### Crystals of space group P3m1 that contain selenium: calculated formation energies

For 11 crystals of space group P3m1 that contain selenium, the formation energies were calculated with rev-vdW-DF2. The program used was Quantum ESPRESSO. The table below shows the results. The mean atomic mass in the table is not a result of the calculations. It follows directly from the chemical formula.

```
crystal      mean atomic mass (u)  formation energy (eV/atom)
ZrTi3Se4S4                     57                       -1.33
NbMoSe2S2                      68                       -0.95
ZrHfSnSe6                      96                       -1.02
Mo2Te3Se                      109                       -0.32
TiTaTe3Se                     115                       -0.58
PtWSe4                        116                       -0.26
HgGeSe                        117                       -0.12
ZrPt3Te3Se5                   121                       -0.58
TaNbTe3Se                     123                       -0.48
Pt4Te3Se5                     130                       -0.33
Pt4Te6SeS                     138                       -0.03
```

In general, the mean atomic mass is higher where the formation energy is higher, although there are exceptions. The tendency does not hold for Mo2Te3Se and ZrPt3Te3Se5. For Mo2Te3Se, the formation energy is -0.32 eV/atom and the mean atomic mass is 109 u. For ZrPt3Te3Se5, they are -0.58 eV/atom and 121 u. So Mo2Te3Se has the higher formation energy but the lower mean atomic mass. Likewise, PtWSe4 does not follow the tendency when set against TaNbTe3Se. With -0.26 eV/atom, PtWSe4 has the higher formation energy, while TaNbTe3Se has -0.48 eV/atom. The mean atomic mass of PtWSe4, however, is lower: 116 u, where TaNbTe3Se has 123 u. Among these crystals, the formation energy ranges from -1.33 eV/atom for ZrTi3Se4S4 to -0.03 eV/atom for Pt4Te6SeS. For the 3 crystals that contain zirconium, the mean formation energy is -0.98 eV/atom, compared with -0.38 eV/atom for the others.